### Worked example: densities of states near the Fermi level of crystals of space group P4/mmm

In this example, 7 crystals of space group P4/mmm are compared. Their densities of states near the Fermi level were calculated with vdW-DF-cx, using SIESTA 5.4.2. For the relaxation of the crystal structures, which was done before these calculations, PBE had been used. Unlike the other values, the mean atomic mass is not a calculated result. It is taken from the formula.

\begin{tabular}{lrr}
\hline
crystal & mean atomic mass (u) & DOS within 0.2 eV of the Fermi level (states/eV per atom) \\
\hline
K2OsMoO6 & 46.0 & 0.289 \\
KLaRu2O6 & 47.6 & 0.732 \\
La2VCrO6 & 47.7 & 0.363 \\
La2CrFeO6 & 48.2 & 0.435 \\
KLaRu2S6 & 57.3 & 1.044 \\
KLaRu2Se6 & 85.4 & 1.109 \\
LiPdPt6 & 160.5 & 1.072 \\
\hline
\end{tabular}

When the crystals are compared in pairs, the one with the higher density of states near the Fermi level usually also has the higher mean atomic mass. An exception to this tendency is formed by KLaRu2O6 and La2VCrO6. The density of states near the Fermi level of KLaRu2O6 is higher (0.732 states/eV per atom against 0.363 states/eV per atom), yet its mean atomic mass (47.6 u) is lower than that of La2VCrO6 (47.7 u).